For 13 crystals that contain silicon, the transverse speed of sound, mean nearest-neighbour distance and shear modulus were calculated with PBEsol using VASP. The results are tabulated below.

| crystal | structure | transverse speed of sound (km/s) | mean nearest-neighbour distance (Å) | shear modulus (GPa) |
|---|---|---|---|---|
| TiSiO4 | Pmn2_1 | 5.90 | 1.824 | 148.0 |
| Al2Si2O7 | Fd-3m | 4.94 | 1.805 | 98.2 |
| Si3PbC4 | Pmm2 | 4.86 | 1.927 | 139.7 |
| CaAlSiH | P3m1 | 4.14 | 2.090 | 40.9 |
| SiGe | P6_3mc | 3.81 | 2.394 | 57.2 |
| RuOs3Si4 | Im-3m | 3.24 | 2.539 | 135.5 |
| ZrPtSi | Pnma | 3.19 | 2.564 | 110.5 |
| CaSi2 | P4_332 | 2.91 | 2.590 | 21.4 |
| BaSi2 | P4_132 | 2.85 | 2.735 | 35.2 |
| PdRuSi2 | P4/mmm | 2.64 | 2.552 | 58.2 |
| CoPtSi | half-Heusler | 2.61 | 2.395 | 79.0 |
| Cd2SiGeAs4 | I-4 | 2.40 | 2.445 | 30.5 |
| SnSiO4 | C222_1 | 2.10 | 1.688 | 15.8 |

Of all entries, TiSiO4 gave the highest shear modulus (148.0 GPa) and SnSiO4 the lowest (15.8 GPa). Crystals with a higher shear modulus mostly had a higher transverse speed of sound as well. An exception appeared between ZrPtSi and CaAlSiH. The shear modulus was 110.5 GPa for ZrPtSi and 40.9 GPa for CaAlSiH, but the transverse speed of sound was 3.19 km/s and 4.14 km/s, so the transverse speed of sound of ZrPtSi was lower.